Below are volume per atom and density of 11 crystals of space group Pmmn. The values come from SevenNet-0 calculations run in SevenNet. Mean atomic mass is not a calculated result. It follows from the formula.

| crystal | volume per atom (Å³) | density (g/cm³) | mean atomic mass (u) |
|---|---|---|---|
| Cu3Sn | 14.47 | 8.9 | 77.34 |
| FeNi3 | 10.97 | 8.8 | 57.98 |
| AlCu3 | 12.41 | 7.3 | 54.41 |
| Cu3Ge | 12.80 | 8.5 | 65.82 |
| ScInN2 | 12.25 | 6.4 | 46.95 |
| ScTaC2 | 11.99 | 8.7 | 62.48 |
| NiCu2Sn | 13.71 | 9.2 | 76.12 |
| Nb2O5 | 14.71 | 4.3 | 37.97 |
| CaMnO2 | 12.73 | 4.1 | 31.75 |
| ZrTiO4 | 10.91 | 5.2 | 33.85 |
| TaNi3 | 12.34 | 12.0 | 89.26 |

The highest density in the table belongs to TaNi3 (12.0 g/cm³), the lowest to CaMnO2 (4.1 g/cm³). In most pairs of crystals, the one with the higher mean atomic mass also has the higher density. The tendency does not hold for Cu3Ge and FeNi3. Despite a higher mean atomic mass (65.82 u against 57.98 u), Cu3Ge has a lower density, 8.5 g/cm³ against 8.8 g/cm³. To get density in g/cm³, divide the mean atomic mass in u by the volume per atom in Å³ and multiply by 1.6605.